Listed below are maximum shift of a host atom, density of states near the Fermi level, outward shift of the neighbours and defect formation energy for 7 titanium vacancies. None of the values is measured, since all come from PBEsol calculations in the unnamed plane-wave code.

```
crystal,crystal structure,defect,max. shift of a host atom (Å),DOS within 0.4 eV of the Fermi level (states/eV per atom),mean outward shift of neighbours (Å),defect formation energy (eV)
Ti3CN2,C2/m,"Ti vacancy (site 2 of 4), cell of 35 atoms",0.1,0.29,0.071,5.199
Ti3WSi8,Amm2,"Ti vacancy (site 2 of 2), cell of 35 atoms",0.2,0.35,-0.104,2.046
Ti2SiGe,P2_1/m,"Ti vacancy (site 2 of 4), cell of 31 atoms",0.1,0.51,-0.069,3.242
Ti4HgPbC2,P-6m2,"Ti vacancy (site 2 of 2), cell of 31 atoms",0.1,0.53,0.094,4.731
Ti8Si7Ge,C2/m,"Ti vacancy (site 3 of 3), cell of 31 atoms",0.2,0.63,-0.054,1.717
LaTiGe2,Cmcm,"Ti vacancy, cell of 31 atoms",0.1,0.70,-0.041,2.157
Ti10Si3Ge3,P-62m,"Ti vacancy (5-fold site), cell of 31 atoms",0.1,0.73,-0.036,3.412
```

The data show a tendency for the defect formation energy and the outward shift of the neighbours to move together. A crystal with a higher defect formation energy mostly has a larger outward shift of the neighbours. The trend does not hold for the Ti vacancy in Ti3CN2 relative to the Ti vacancy in Ti4HgPbC2. The defect formation energy is higher for the Ti vacancy in Ti3CN2 (5.199 eV) than for the Ti vacancy in Ti4HgPbC2 (4.731 eV). The outward shift of the neighbours of the Ti vacancy in Ti3CN2 (0.071 Å) is nonetheless smaller than that of the Ti vacancy in Ti4HgPbC2 (0.094 Å). Across the table, the outward shift of the neighbours is largest for the Ti vacancy in Ti4HgPbC2 and smallest for the Ti vacancy in Ti3WSi8. The two values are 0.094 Å and -0.104 Å.